The data set covers 8 films with (100) faces that contain germanium. For each crystal it gives density of states near the Fermi level and work function, calculated with PBE using SIESTA. The structures used here come from an earlier relaxation with LDA.

| crystal | crystal structure | film | DOS within 0.2 eV of the Fermi level (states/eV per atom) | work function (eV) |
|---|---|---|---|---|
| CaZnBeGe2(100) | P4/nmm | 4.0 Å | 0.444 | 3.7 |
| VW3Si3Ge2(100) | – | 12 Å, V at the surface | 0.468 | 3.3 |
| Ti2Ni2SiGe(100) | Pmn2_1 | 7.3 Å | 0.961 | 4.1 |
| ZrTiSi3Ge(100) | C2 | 4.3 Å | 0.488 | 3.8 |
| W3Si4Ge2(100) | C2/m | 17.8 Å | 0.293 | 4.6 |
| PtW3Si3Ge2(100) | – | 12 Å, Pt at the surface | 0.545 | 4.2 |
| TiGe2(100) | Fddd | 7.4 Å | 0.808 | 3.8 |
| TaW3Si3Ge2(100) | – | 12 Å, Ta at the surface | 0.376 | 3.0 |

In this table, density of states near the Fermi level and work function show no clear relation. The work function ranges from 3.0 eV for TaW3Si3Ge2(100) to 4.6 eV for W3Si4Ge2(100).